**Gap between filled and empty levels, change in volume per atom and distance to the site's neighbours of point defects in crystals that contain oxygen**

Calculated with r2SCAN in the unnamed code: gap between filled and empty levels, change in volume per atom and distance to the site's neighbours of 8 point defects in crystals that contain oxygen.

| crystal | crystal structure | defect | gap between filled and empty levels (eV) | change in volume (%) | mean distance to neighbours (Å) |
|---|---|---|---|---|---|
| SnO2 | rutile | 12.5% As | 0.00 | 16.04 | 2.37 |
| GeNi2O4 | spinel | P-doped, cell of 56 atoms | 0.00 | 2.19 | 2.14 |
| In2O3 | Pbcn | Cl-doped, cell of 40 atoms | 0.00 | 3.69 | 2.52 |
| Al3GaO6 | R3 | Ge-doped, cell of 40 atoms | 0.55 | 1.12 | 2.08 |
| Ga2O3 | C2/m | Ni-doped, cell of 30 atoms | 1.29 | -0.06 | 1.85 |
| TiO2 | I4_1/amd | 25% Pd | 1.45 | 1.13 | 1.99 |
| Zn2BiSbO6 | R-3 | Se-doped, cell of 30 atoms | 2.76 | 6.49 | 2.59 |
| Ba3Nb2O8 | R-3m | Ta-doped, cell of 26 atoms | 5.26 | 0.11 | 1.85 |

Change in volume per atom and distance to the site's neighbours tend to rise together. A larger change in volume per atom usually comes with a larger distance to the site's neighbours. The tendency does not always hold. For SnO2 with 12.5% As, the change in volume per atom is larger than for Cl-doped In2O3 (16.04 % against 3.69 %), and still its distance to the site's neighbours is smaller (2.37 Å against 2.52 Å). Of all entries, SnO2 with 12.5% As shows the largest change in volume per atom (16.04 %) and Ni-doped Ga2O3 the smallest (-0.06 %).